# Crystals of space group P-3m1 that contain ruthenium: minimum optical phonon frequency and product of resistivity and mean free path

Minimum optical phonon frequency and product of resistivity and mean free path were calculated for 11 crystals of space group P-3m1 that contain ruthenium with PBEsol in the unnamed code and are collected below.

```
crystal   min. optical phonon at Γ (cm⁻¹)  resistivity × mean free path (×10⁻¹⁶ Ω m²)
Ru3Si2                                111                                        6.07
AlCu2Ru                                97                                        7.70
RhRu                                  117                                        4.97
Al3Ni2Ru                              156                                       10.63
Zr2RuN3                               141                                       12.44
NbAl2Ru3                              170                                       15.54
TiNb2Ru3                               72                                        7.53
Al2CuRu3                              132                                        7.72
TiAl2Ru3                              176                                       10.52
Ti2RuC2N                              119                                       11.34
TiTa2Ru3                               71                                        7.50
```

Range of product of resistivity and mean free path: from 4.97 ×10⁻¹⁶ Ω m² for RhRu to 15.54 ×10⁻¹⁶ Ω m² for NbAl2Ru3. Where the product of resistivity and mean free path is larger, the minimum optical phonon frequency is mostly higher too. Zr2RuN3 and TiAl2Ru3 go against the trend. Product of resistivity and mean free path: 12.44 ×10⁻¹⁶ Ω m² and 10.52 ×10⁻¹⁶ Ω m². Minimum optical phonon frequency: 141 cm⁻¹ and 176 cm⁻¹, so the minimum optical phonon frequency of Zr2RuN3 is lower.